Computed defect formation energy, density of states near the Fermi level and maximum atomic spin moment across a set of point defects in crystals that contain niobium

This table reports the defect formation energy, density of states near the Fermi level and maximum atomic spin moment of 7 point defects in crystals that contain niobium, calculated with PBEsol using SIESTA.

```
crystal    crystal structure                                               defect  defect formation energy (eV)  DOS within 0.4 eV of the Fermi level (states/eV per atom)  max. spin moment of an atom (μB)
NbCo2            cubic Laves                         Nb vacancy, cell of 23 atoms                          2.23                                                      1.424                               0.0
Ti2NbMoN4               P3m1  N vacancy (next to 3 Nb and 3 Ti), cell of 31 atoms                          4.14                                                      0.531                               0.4
NbVO4                 I4_1md   O vacancy (next to 1 Nb and 2 V), cell of 35 atoms                          5.56                                                      0.435                               1.8
Hf2NbVO8                Cmm2            O vacancy (site 4 of 4), cell of 23 atoms                          6.05                                                      0.361                               2.3
NbFeF6                 Fm-3m                         Nb vacancy, cell of 31 atoms                          5.94                                                      0.341                               3.9
NbV3O8                  Cmmm            V vacancy (site 2 of 2), cell of 23 atoms                          4.70                                                      0.325                               0.7
Ba2NbFeO6             P4/mmm  O vacancy (next to 1 Fe and 1 Nb), cell of 29 atoms                          4.28                                                      0.236                               3.5
```

At the upper end of the range of maximum atomic spin moment lies the Nb vacancy in NbFeF6 with 3.9 μB, and at the lower end the Nb vacancy in NbCo2 with 0.0 μB. There is a general tendency for the maximum atomic spin moment to be larger where the defect formation energy is higher. One deviation concerns the O vacancy in NbVO4 and the O vacancy in Ba2NbFeO6, where the defect formation energy is higher for the O vacancy in NbVO4 (5.56 eV, compared with 4.28 eV for the O vacancy in Ba2NbFeO6) but the maximum atomic spin moment of the O vacancy in NbVO4 (1.8 μB) is smaller than that of the O vacancy in Ba2NbFeO6 (3.5 μB). Close agreement in defect formation energy between the O vacancy in Hf2NbVO8 (6.05 eV) and the Nb vacancy in NbFeF6 (5.94 eV) is not matched by their maximum atomic spin moment, which is 2.3 μB and 3.9 μB.

Defect energies are for neutral defects, with atoms exchanged with the pure elements.